Listed below are 16 point defects in crystals that contain boron with their outward shift of the neighbours and maximum shift of a host atom. All values were computed with PET-OMAD-S using UPET.

| crystal | crystal structure | defect | mean outward shift of neighbours (Å) | max. shift of a host atom (Å) |
|---|---|---|---|---|
| AlRe2B2 | Cmmm | B vacancy, cell of 24 atoms | -0.129 | 0.129 |
| WMoB | P3m1 | B vacancy, cell of 26 atoms | -0.040 | 0.065 |
| Re7B3 | P6_3mc | B vacancy, cell of 39 atoms | -0.055 | 0.076 |
| YB6 | Pm-3m | Y vacancy, cell of 27 atoms | -0.005 | 0.010 |
| AlBSb2 | R3m | B-on-Al antisite, cell of 28 atoms | -0.265 | 0.299 |
| AlGa2BAs4 | P3m1 | As vacancy (next to 3 B and 1 Ga), cell of 31 atoms | 0.742 | 1.139 |
| ScNbB2 | Pmc2_1 | Sc-on-Nb antisite, cell of 32 atoms | 0.033 | 0.042 |
| TaAlB4 | Pmmm | Al-on-B antisite (site 1 of 2), cell of 24 atoms | 0.191 | 0.244 |
| CoNi2B3 | Amm2 | B vacancy (site 1 of 4), cell of 35 atoms | -0.093 | 0.109 |
| Li4Pd3Pt3B2 | P2_1 | Li-on-Pt antisite (site 1 of 3), cell of 24 atoms | 0.225 | 0.278 |
| GaB2As2N | P3m1 | B vacancy (next to 1 N), cell of 53 atoms | 0.202 | 0.202 |
| NbB2 | P6/mmm | Nb vacancy, cell of 23 atoms | -0.040 | 0.041 |
| B3AsN2 | P3m1 | As vacancy, cell of 53 atoms | -0.357 | 0.566 |
| Mo3B2 | P4/mbm | Mo vacancy (6-fold site), cell of 29 atoms | -0.039 | 0.067 |
| NiB | Cmcm | B vacancy, cell of 23 atoms | -0.023 | 0.086 |
| VB2 | P6/mmm | B vacancy, cell of 23 atoms | -0.042 | 0.042 |

The data show no systematic dependence of outward shift of the neighbours on maximum shift of a host atom. The maximum shift of a host atom is largest for the As vacancy in AlGa2BAs4 and smallest for the Y vacancy in YB6, at 1.139 Å and 0.010 Å respectively. Crystals that contain arsenic (3 in the table) average 0.636 Å in maximum shift of a host atom, against 0.114 Å for the others.